Calculations with TPSS in VASP 6.6.1 have given us the net spin moment per atom and band gap of 7 crystals that contain magnesium, which are set out in the table below. The geometries entering these calculations come from an earlier relaxation with PBE.

| crystal | net moment per atom (μB) | band gap (eV) |
|---|---|---|
| Mg2Mn6CN (P4/mmm) | 1.276 | 0.0 |
| MgMnS2 (P-4m2) | 0.000 | 2.3 |
| MgMnSeS (Pmm2) | 1.250 | 1.1 |
| MgMnSe2 (P-4m2) | 0.000 | 2.3 |
| MgCuW2O8 (P2) | 0.083 | 0.0 |
| MgFeS2O8 (C2/m) | 0.333 | 0.8 |
| MgMnTe2 (P-4m2) | 0.000 | 2.0 |

There is a general tendency for the net spin moment per atom to be smaller where the band gap is larger, even if not every crystal follows it. The comparison between MgMnSeS and MgCuW2O8 runs the other way. Although the band gap of MgMnSeS is larger, at 1.1 eV against 0.0 eV, its net spin moment per atom is larger, at 1.250 μB against 0.083 μB.